Crystals of three elements: mean nearest-neighbour distance and formation energy

For this report, 9 crystals of three elements were studied. Their mean nearest-neighbour distance and formation energy, as calculated with PBEsol in VASP 6.6.1, are shown in the table.

```
crystal           structure  mean nearest-neighbour distance (Å)  formation energy (eV/atom)
K2MgCl4              I4/mmm                               2.6372                       −1.97
KPbCl3     cubic perovskite                               3.0285                       −1.43
Al7As6P                 R3m                               2.4383                       −0.45
Li2Pd7Pt7                C2                               2.7026                       −0.22
CdWSe4                 Pnc2                               2.5214                       −0.17
FeNi6Sn              P4/mmm                               2.4828                       −0.14
MgAgN                  Pnma                               2.2442                       −0.05
Na6ZnGa2               R-3m                               2.8738                        0.01
AgPbAs             P4_2/mmc                               2.6222                        0.22
```

Among these crystals, the mean nearest-neighbour distance is largest for KPbCl3 (3.0285 Å) and smallest for MgAgN (2.2442 Å). For this set of crystals, the mean nearest-neighbour distance does not follow the formation energy in any obvious way.